Computed band gaps for a set of crystals that contain selenium

Below we give the band gaps for 8 crystals that contain selenium, as calculated with SCAN in VASP. All calculations use structures that we first relax with r2SCAN+D3(BJ). Unlike the other columns, the mean atomic mass is not a calculated result. It follows from the formula alone.

| crystal | mean atomic mass (u) | band gap (eV) |
|---|---|---|
| NbAgSe2O7 (Cmcm) | 42.8 | 1.755 |
| NbWSe2S2 (Pm) | 83.1 | 0.000 |
| Zr3TaSe8 (P2/m) | 90.5 | 0.000 |
| Nb2WMoSe8 (Pmm2) | 91.4 | 0.000 |
| Hf2TeSeS2 (P-1) | 104.6 | 0.549 |
| W2Se3S (C2/m) | 106.1 | 1.088 |
| WSe2 (P6_3/mmc) | 113.9 | 1.145 |
| W2Te3Se (Pm) | 138.2 | 0.000 |

Across the table, the band gap gives no clear indication of the mean atomic mass.